## Calculated band gap and density for crystals that contain lutetium

VASP 6.6.1 calculations at the PBE level gave the band gap and density of the 8 crystals that contain lutetium listed here.

```
crystal	band gap (eV)	density (g/cm³)
LuB3O6 (C2)	5.165	4.0
LuScO3 (R3c)	4.445	6.9
LaLuAl2O6 (R32)	4.902	7.2
LaLu2BiO6 (P-3m1)	1.300	8.2
LuAuSeS (R3m)	0.000	8.2
LuAlN2 (I4_1/amd)	1.374	8.5
LuTlO2 (R-3m)	1.089	10.2
Lu2CdHg (Heusler)	0.000	11.2
```

As a rule, a higher density goes with a smaller band gap in this table. LuAlN2 runs against this: its density is higher than that of LuAuSeS (8.5 g/cm³ against 8.2 g/cm³), but its band gap is larger (1.374 eV against 0.000 eV).

The density is highest for Lu2CdHg (11.2 g/cm³) and lowest for LuB3O6 (4.0 g/cm³). The density averages 7.3 g/cm³ over the 5 crystals that contain oxygen and 9.3 g/cm³ over all others. Measured volumes are usually slightly smaller than those from PBE, so the densities here are likely slightly low.